We calculated the densities of states near the Fermi level of 11 crystals of two elements at the SCAN level with VASP 6.6.1. The values are listed in the table below. Prior to these calculations, the geometries were optimised with PBE. The mean atomic mass listed in the table is not a calculated quantity but follows directly from the chemical formula.

```
crystal     structure  DOS within 0.2 eV of the Fermi level (states/eV per atom)  mean atomic mass (u)
SiC                Pm                                                        0.2                 20.05
Si3Ge              C2                                                        0.1                 39.22
Si2Sn    antifluorite                                                        0.6                 58.29
Ni3Pd        P6_3/mmc                                                        0.8                 70.62
HfNi5           F-43m                                                        0.7                 78.66
Sc2Tl        P6_3/mmc                                                        1.3                 98.10
NiSb2            Pnnm                                                        0.4                100.74
In2Sn5           C2/m                                                        0.5                117.60
Ta3Si           Pm-3n                                                        1.1                142.73
SrIr2     cubic Laves                                                        1.1                157.35
PdPt4            R-3m                                                        1.7                177.35
```

As a rule, though not in every case, the mean atomic mass is higher for crystals whose density of states near the Fermi level is higher. A comparison of Ni3Pd and NiSb2 runs against this tendency. Ni3Pd has the higher density of states near the Fermi level of the two (0.8 states/eV per atom against 0.4 states/eV per atom), while its mean atomic mass (70.62 u) is lower than that of NiSb2 (100.74 u). Averaged over the 4 crystals that contain silicon, the density of states near the Fermi level is 0.5 states/eV per atom. For the other crystals the average is 0.9 states/eV per atom.